Below are the volume per atom, elastic constant C44 and elastic constant C11 of 7 crystals that contain sodium, each calculated with PET-OMAD-S using UPET.

| crystal | volume per atom (Å³) | C44 (GPa) | C11 (GPa) |
|---|---|---|---|
| NaHF2 (R-3m) | 12.113 | 7 | 40.8 |
| NaLi2Ga2 (I4/mmm) | 20.571 | 14 | 60.9 |
| NaGaSe2 (R-3m) | 21.427 | 24 | 87.3 |
| KNaAl2Ge2 (P4mm) | 23.460 | 14 | 66.9 |
| NaCa6LiN2 (P-6m2) | 28.139 | 1 | 35.3 |
| Na2Mg3Te4 (P-43m) | 33.386 | 5 | 37.5 |
| BaNa2 (P6_3/mmc) | 43.675 | 1 | 9.3 |

As a rule, the volume per atom is smaller where the elastic constant C44 is higher, with some exceptions. Compare NaGaSe2 with NaHF2: NaGaSe2 has the higher elastic constant C44 (24 GPa versus 7 GPa), but a volume per atom (21.427 Å³) that is larger than that of NaHF2 (12.113 Å³). The volume per atom is largest for BaNa2 and smallest for NaHF2, at 43.675 Å³ and 12.113 Å³ respectively.